We calculated maximum zone-centre phonon frequency without LO shift and static permittivity for 8 crystals that contain oxygen with LDA, using the unnamed plane-wave code. The table gives the results.

| crystal | structure | max. phonon at Γ, no LO shift (cm⁻¹) | static relative permittivity |
|---|---|---|---|
| CeO2 | rutile | 654 | 24.02 |
| Y2O3 | P-3m1 | 520 | 18.04 |
| SiO2 | P3_121 | 1147 | 4.75 |
| CdTiO3 | R-3 | 693 | 20.68 |
| HfSnO4 | Cmmm | 775 | 17.23 |
| AlInO3 | P6_3/mmc | 780 | 10.22 |
| KNbO3 | R3m | 563 | 73.02 |
| TiO2 | P3_121 | 998 | 7.86 |

A higher static permittivity generally goes with a lower maximum zone-centre phonon frequency without LO shift in this set. An exception: the static permittivity of CeO2 is higher than that of Y2O3 (24.02 against 18.04), whereas its maximum zone-centre phonon frequency without LO shift is higher (654 cm⁻¹ against 520 cm⁻¹). Of the crystals listed, KNbO3 has the highest static permittivity (73.02) and SiO2 the lowest static permittivity (4.75).